Computed mean nearest-neighbour distance and surface energy for films that contain oxygen

This table gathers mean nearest-neighbour distance and surface energy for 20 films that contain oxygen. All of them came from PET-OMat-S+D3(BJ) calculations run in UPET 0.3.1.

| crystal | crystal structure | film | mean nearest-neighbour distance (Å) | surface energy (J/m²) |
|---|---|---|---|---|
| Ba2SO(11-20) | R-3m | 8.3 Å | 2.651 | 0.573 |
| ZrGeO4(100) | C2/m | 5.6 Å | 1.891 | 0.799 |
| Zn2SO(010) | Cm | 5.2 Å | 2.010 | 0.802 |
| LaZnSbO(100) | P4/nmm | 4.2 Å | 2.443 | 0.809 |
| Na3VO4(100) | I-42m | 10.0 Å | 1.927 | 0.953 |
| In2Ge2O7(110) | C2/m | 16.0 Å | 1.837 | 1.018 |
| BaSrO2(11-20) | R-3m | 9.6 Å | 2.516 | 1.186 |
| Cu2O(111) | Pn-3m | 9.8 Å | 1.836 | 1.200 |
| ZnGeO3(11-20) | R3c | 5.1 Å | 1.884 | 1.219 |
| LuPO4(110) | I4_1/amd | 9.6 Å | 1.663 | 1.228 |
| Sr2HfO4(010) | Pbam | 10.3 Å | 2.177 | 1.417 |
| LaLuO3(11-20) | P3m1 | 5.6 Å | 2.167 | 1.418 |
| GaBiO3(001) | Pcca | 19.8 Å | 1.923 | 1.439 |
| SnO2(100) | rutile | 12.0 Å | 2.059 | 1.441 |
| MgZnO2(010) | Cm | 4.9 Å | 1.915 | 1.473 |
| In2O3(10-11) | R-3c | 9.2 Å | 2.083 | 1.685 |
| ZrO2(110) | I4_1/amd | 4.2 Å | 1.978 | 1.933 |
| Si2N2O(010) | Cmc2_1 | 5.5 Å | 1.638 | 2.298 |
| ZrHfO4(001) | P2_1 | 15.8 Å | 2.057 | 2.465 |
| MgZn3O4(010) | Amm2 | 4.0 Å | 1.930 | 2.782 |

- The mean nearest-neighbour distance ranged from 1.638 Å for Si2N2O(010) to 2.651 Å for Ba2SO(11-20).
- In this table, the mean nearest-neighbour distance and the surface energy showed no clear relation to each other.
- The mean nearest-neighbour distance hardly separated MgZnO2(010) from MgZn3O4(010) (1.915 Å against 1.930 Å). The surface energy did, at 1.473 J/m² against 2.782 J/m².